**Calculated density and volume per atom, crystals of three elements**

We calculate density and volume per atom for 11 crystals of three elements with AM05, running VASP 6.6.1, and list the results below. We take the mean atomic mass from the formula, not from the calculations.

| crystal | structure | density (g/cm³) | volume per atom (Å³) | mean atomic mass (u) |
|---|---|---|---|---|
| Sc2GaN3 | Cmc2_1 | 4.468 | 12.5 | 33.6 |
| Al3GaFe2 | C2 | 5.797 | 12.5 | 43.7 |
| Ge3SnS4 | C2/m | 4.748 | 20.3 | 58.1 |
| CdNi3N | Pm-3m | 9.175 | 10.9 | 60.5 |
| GaSb3N4 | P-43m | 6.221 | 16.4 | 61.4 |
| Ga2InAs3 | I-4m2 | 5.397 | 24.6 | 79.8 |
| SiGe4Sn3 | Fmm2 | 5.197 | 27.0 | 84.3 |
| Cu5AgSn6 | P-3m1 | 8.310 | 18.9 | 94.8 |
| GaIn2Sb3 | Imm2 | 5.602 | 32.8 | 110.8 |
| LiSnPb | P6_3/mmc | 7.165 | 25.7 | 110.9 |
| CdHg5Te6 | Pm | 7.433 | 35.0 | 156.7 |

The volume per atom spans from 10.9 Å³ for CdNi3N to 35.0 Å³ for CdHg5Te6. The volume per atom and the mean atomic mass tend to rise together here: a larger volume per atom usually comes with a higher mean atomic mass. Ge3SnS4 and GaSb3N4 do not fit the tendency. With the larger volume per atom (20.3 Å³ against 16.4 Å³), Ge3SnS4 still has the lower mean atomic mass (58.1 u against 61.4 u). The comparison of Ga2InAs3 with Cu5AgSn6 yields a further exception. Here Ga2InAs3 shows the larger volume per atom, 24.6 Å³ against 18.9 Å³ for Cu5AgSn6, and still its mean atomic mass is lower, namely 79.8 u rather than 94.8 u. Averaged over the 3 crystals that contain nitrogen, the volume per atom is 13.3 Å³, against 24.6 Å³ for the rest.